# Crystals that contain hafnium: Debye temperature, shear modulus and longitudinal speed of sound

Below are 12 crystals that contain hafnium. For each one the table gives the Debye temperature, shear modulus and longitudinal speed of sound, as calculated with MACE-MPA-0 in MACE.

```
crystal,elastic Debye temperature (K),shear modulus (GPa),longitudinal speed of sound (km/s)
HfPd (CsCl type),205,33.2,3.8
HfSi2SnO8 (P1),303,20.9,4.2
MgHf2CdFe4Re4 (P1),304,67.2,4.5
HfTiMo2O8 (P2),343,33.0,5.8
ThHf2O6 (C2/m),361,60.5,5.0
HfMnSi (Cmcm),402,86.4,5.2
BaSr2Hf3O9 (Cmmm),485,97.3,6.2
HfCo6Si3Ge3 (P-6m2),498,103.1,6.3
HfNb2CN2 (P-3m1),521,122.0,6.6
ZrHfVN3 (P-3m1),527,113.8,6.6
ZrHfSiGeO8 (P2),565,90.9,7.2
HfTiN2 (P3m1),574,144.1,6.8
```

The table spans shear modulus values from 20.9 GPa for HfSi2SnO8 up to 144.1 GPa for HfTiN2. On the whole, Debye temperature and shear modulus go together here: where the Debye temperature is higher, the shear modulus is usually higher too. Exceptions exist. For ZrHfSiGeO8, the Debye temperature is 565 K and the shear modulus 90.9 GPa, for HfCo6Si3Ge3 they are 498 K and 103.1 GPa, so the Debye temperature of ZrHfSiGeO8 is higher while its shear modulus is lower. On average, the shear modulus is 126.6 GPa for the 3 crystals that contain nitrogen, and 65.8 GPa for the others. A similar Debye temperature does not guarantee a similar shear modulus. For ZrHfSiGeO8 the values are 565 K and 90.9 GPa, for HfTiN2 they are 574 K and 144.1 GPa.